The table lists the density and mean nearest-neighbour distance of 11 crystals of three elements, calculated with PET-OMat-S in UPET. The mean atomic mass in the table is taken from the chemical formula, not from the calculations.

| crystal | density (g/cm³) | mean nearest-neighbour distance (Å) | mean atomic mass (u) |
|---|---|---|---|
| AlGa3P4 (P3m1) | 3.6 | 2.38 | 45 |
| CsHgBr3 (cubic perovskite) | 5.2 | 3.08 | 115 |
| ZrNbSi4 (F222) | 5.2 | 2.61 | 49 |
| Ge5Se4S (R-3m) | 5.3 | 2.80 | 71 |
| SrZnO2 (Pnma) | 5.4 | 2.14 | 46 |
| LaZn3Si2 (P6/mmm) | 5.8 | 2.71 | 65 |
| AlInO3 (R3c) | 6.0 | 1.95 | 38 |
| Co2SiGe (P4/mmm) | 7.8 | 2.47 | 55 |
| MnCo4Ni3 (P-4m2) | 8.8 | 2.47 | 58 |
| MnCo2Ni2 (R-3m) | 8.9 | 2.48 | 58 |
| TiCo8Mo3 (P-4m2) | 9.3 | 2.46 | 67 |

Where the mean atomic mass is higher, the mean nearest-neighbour distance is usually larger as well. TiCo8Mo3 and ZrNbSi4 run against this tendency: TiCo8Mo3 has the higher mean atomic mass (67 u against 49 u), yet its mean nearest-neighbour distance is smaller (2.46 Å against 2.61 Å). At 3.08 Å, the mean nearest-neighbour distance of CsHgBr3 is the largest in the set. That of AlInO3, 1.95 Å, is the smallest.